For 6 crystals that contain molybdenum, the densities of states near the Fermi level were calculated with revPBE, using FLEUR. The values are given in the table below. Relaxation of the crystal structures had been carried out with PBEsol in advance. The mean atomic mass in the table is not a result of the calculations but follows from the formula.

```
crystal   structure  DOS within 0.2 eV of the Fermi level (states/eV per atom)  mean atomic mass (u)
MoSi2        I4/mmm                                                       0.08                    51
WMoSi3Ge       P4mm                                                       0.10                    73
VMoN2          P3m1                                                       0.41                    44
MoN       NiAs type                                                       0.47                    55
WMo            Imma                                                       0.52                   140
NbMo           Cmme                                                       0.64                    94
```

The highest density of states near the Fermi level in the table is found for NbMo (0.64 states/eV per atom), the lowest for MoSi2 (0.08 states/eV per atom). As a rule, the crystals with the higher mean atomic mass are also those with the higher density of states near the Fermi level. An exception is found in MoSi2 and VMoN2: MoSi2 has the higher mean atomic mass of the two (51 u against 44 u), yet its density of states near the Fermi level is lower than that of VMoN2 (0.08 states/eV per atom against 0.41 states/eV per atom).